The elastic constant C11, shear modulus, elastic constant C12 and lattice parameter a given here for 8 crystals of space group R-3 that contain sulfur were obtained by calculation, with SevenNet-l3i5 as the method and SevenNet as the code.

| crystal | C11 (GPa) | shear modulus (GPa) | C12 (GPa) | a (Å) |
|---|---|---|---|---|
| Li2NbBiS6 | 34 | 12.39 | 10.08 | 6.31 |
| LiNbS3 | 69 | 15.28 | 30.79 | 6.26 |
| Li2NbSbS6 | 54 | 16.88 | 18.56 | 6.30 |
| AlGaS3 | 153 | 27.48 | 77.70 | 6.14 |
| Li2NbVS6 | 85 | 30.41 | 28.78 | 6.13 |
| Li2TaNbS6 | 88 | 30.70 | 26.90 | 6.24 |
| Al3GaS6 | 146 | 34.18 | 54.75 | 6.08 |
| Mg6TeSO12 | 240 | 64.71 | 106.14 | 8.49 |

The values for lattice parameter a and shear modulus appear unrelated in this table.